**Maximum atomic spin moment and maximum gap near the Fermi level for aluminium-doped crystals**

The calculations covered 7 aluminium-doped crystals. They were done in VASP with HSE06. The table records the maximum atomic spin moment and maximum gap near the Fermi level for each. The geometries came from an earlier relaxation with PBEsol.

```
crystal	crystal structure	defect	max. spin moment of an atom (μB)	max. gap near the Fermi level (eV)
Mg3Te2Se	Imm2	Al-doped, cell of 30 atoms	0.06	2.53
PbTe	rock salt	Al-doped, cell of 32 atoms	0.13	0.24
Si3Ge3N8	R3	Al-doped, cell of 28 atoms	0.16	3.91
Si5GeN8	Pm	Al-doped, cell of 28 atoms	0.22	4.91
SiCO4	P2_1	Al-doped, cell of 24 atoms	0.28	7.15
Cs2Mg2I3Br3	P-6m2	Al-doped, cell of 30 atoms	0.30	2.46
Ge3Sn3N8	Pm	Al-doped, cell of 28 atoms	0.44	1.15
```

Of all the crystals, Al-doped Ge3Sn3N8 reached the largest maximum atomic spin moment: 0.44 μB. Al-doped Mg3Te2Se had the smallest maximum atomic spin moment: 0.06 μB. No clear pattern connected maximum gap near the Fermi level with maximum atomic spin moment among these crystals.